# Mean nearest-neighbour distance and density for crystals of space group P4_2/mnm

For 9 crystals of space group P4_2/mnm, MACE calculations at the MACE-MPA-0+D3(BJ) level give the mean nearest-neighbour distance and density shown below.

| crystal | mean nearest-neighbour distance (Å) | density (g/cm³) |
|---|---|---|
| In3Ru | 2.66 | 8.4 |
| BeO | 1.61 | 2.9 |
| SiO2 | 1.77 | 4.2 |
| CdO | 2.18 | 6.1 |
| SrLi4B2O6 | 1.65 | 2.8 |
| Al2TeO6 | 1.91 | 5.2 |
| ZnO | 1.96 | 5.3 |
| TiO2 | 1.95 | 4.2 |
| ZrO2 | 2.12 | 5.2 |

The density is highest for In3Ru, at 8.4 g/cm³, and lowest for SrLi4B2O6, at 2.8 g/cm³. Crystals with a larger mean nearest-neighbour distance mostly have a higher density as well. SrLi4B2O6 and BeO break the pattern. The mean nearest-neighbour distance of SrLi4B2O6 is larger (1.65 Å against 1.61 Å), but its density is lower (2.8 g/cm³ against 2.9 g/cm³).